### Computed maximum shift of a host atom, defect formation energy and outward shift of the neighbours across point defects in crystals that contain lanthanum

Here you will find 12 point defects in crystals that contain lanthanum with their maximum shift of a host atom, defect formation energy and outward shift of the neighbours, each value calculated using MACE-MPA-0 as implemented in MACE.

```json
[
  {"crystal": "CsLaS2", "crystal structure": "R-3m", "defect": "La vacancy, +2% biaxial strain in the (0001) plane, cell of 27 atoms", "max. shift of a host atom (Å)": 0.6, "defect formation energy (eV)": 9.25, "mean outward shift of neighbours (Å)": 0.587},
  {"crystal": "CaLaAlO4", "crystal structure": "I4mm", "defect": "Ca vacancy, cell of 34 atoms", "max. shift of a host atom (Å)": 0.2, "defect formation energy (eV)": 6.93, "mean outward shift of neighbours (Å)": 0.141},
  {"crystal": "Ba2LaTaO6", "crystal structure": "C2/m", "defect": "O vacancy (4-fold site), cell of 29 atoms", "max. shift of a host atom (Å)": 0.7, "defect formation energy (eV)": 6.27, "mean outward shift of neighbours (Å)": 0.137},
  {"crystal": "LaCuO2", "crystal structure": "R-3m", "defect": "O vacancy, cell of 31 atoms", "max. shift of a host atom (Å)": 0.4, "defect formation energy (eV)": 5.21, "mean outward shift of neighbours (Å)": -0.374},
  {"crystal": "La2LuScO6", "crystal structure": "Pm", "defect": "O vacancy (site 1 of 6), cell of 29 atoms", "max. shift of a host atom (Å)": 0.3, "defect formation energy (eV)": 5.11, "mean outward shift of neighbours (Å)": 0.225},
  {"crystal": "LaFe4P12", "crystal structure": "Im-3", "defect": "Fe vacancy, cell of 33 atoms", "max. shift of a host atom (Å)": 0.1, "defect formation energy (eV)": 3.90, "mean outward shift of neighbours (Å)": 0.098},
  {"crystal": "LaAs", "crystal structure": "rock salt", "defect": "La vacancy, cell of 53 atoms", "max. shift of a host atom (Å)": 0.1, "defect formation energy (eV)": 2.78, "mean outward shift of neighbours (Å)": 0.140},
  {"crystal": "LaCe2O3", "crystal structure": "P-3m1", "defect": "Ce vacancy, cell of 23 atoms", "max. shift of a host atom (Å)": 0.1, "defect formation energy (eV)": 2.29, "mean outward shift of neighbours (Å)": 0.111},
  {"crystal": "La5Sn3", "crystal structure": "P6_3/mcm", "defect": "Sn vacancy, cell of 31 atoms", "max. shift of a host atom (Å)": 0.1, "defect formation energy (eV)": 0.86, "mean outward shift of neighbours (Å)": 0.018},
  {"crystal": "LaB6", "crystal structure": "Pm-3m", "defect": "La vacancy, cell of 27 atoms", "max. shift of a host atom (Å)": 0.0, "defect formation energy (eV)": 0.72, "mean outward shift of neighbours (Å)": 0.003},
  {"crystal": "La2FeCoSi2", "crystal structure": "P-4m2", "defect": "Si-on-Fe antisite, cell of 24 atoms", "max. shift of a host atom (Å)": 0.1, "defect formation energy (eV)": 0.55, "mean outward shift of neighbours (Å)": 0.134},
  {"crystal": "NaLaZr2O6", "crystal structure": "Imm2", "defect": "La-on-Na antisite, cell of 40 atoms", "max. shift of a host atom (Å)": 0.2, "defect formation energy (eV)": -1.71, "mean outward shift of neighbours (Å)": -0.093}
]
```

Crystals with a larger maximum shift of a host atom tend to have a higher defect formation energy as well, though the trend has exceptions. The trend does not hold for the La-on-Na antisite in NaLaZr2O6 compared with the Fe vacancy in LaFe4P12. Although the La-on-Na antisite in NaLaZr2O6 has the larger maximum shift of a host atom, 0.2 Å against 0.1 Å, its defect formation energy of −1.71 eV is lower than the 3.90 eV of the Fe vacancy in LaFe4P12.

There is also an exception in the O vacancy in LaCuO2 relative to the Ca vacancy in CaLaAlO4. Its maximum shift of a host atom of 0.4 Å is larger than the 0.2 Å of the Ca vacancy in CaLaAlO4, but its defect formation energy of 5.21 eV is lower than the Ca vacancy in CaLaAlO4's 6.93 eV. Of all entries, the La vacancy in CsLaS2 has the highest defect formation energy (9.25 eV) and the La-on-Na antisite in NaLaZr2O6 has the lowest defect formation energy (−1.71 eV).

The defects are neutral, and their energies are for atoms exchanged with the pure elements.